The table below lists the densities of states near the Fermi level of 7 crystals of space group Amm2 that contain silicon, calculated with WC in FLEUR. The geometries used here were obtained from an earlier relaxation with r2SCAN. Unlike the other columns, the mean atomic mass requires no calculation, as it is fixed by the formula.

| crystal | mean atomic mass (u) | DOS within 0.2 eV of the Fermi level (states/eV per atom) |
|---|---|---|
| WMoSi3Ge | 72.8 | 0.101 |
| ZrTiSi4 | 41.9 | 0.238 |
| Ni2Pd3PtSi3 | 79.6 | 0.242 |
| VMoSi3Ge | 50.6 | 0.371 |
| Pd2Pt3RuSi3 | 109.3 | 0.454 |
| Ni3Pd2RuSi3 | 63.8 | 0.470 |
| TiPtSi4 | 59.2 | 0.511 |

TiPtSi4 tops the table for density of states near the Fermi level with 0.511 states/eV per atom, while WMoSi3Ge comes last with 0.101 states/eV per atom. The mean atomic mass does not appear to follow the density of states near the Fermi level in any consistent way here. For ZrTiSi4, the density of states near the Fermi level is 0.238 states/eV per atom and the mean atomic mass 41.9 u. For Ni2Pd3PtSi3, the figures are 0.242 states/eV per atom and 79.6 u, so a similar density of states near the Fermi level comes with a clearly different mean atomic mass.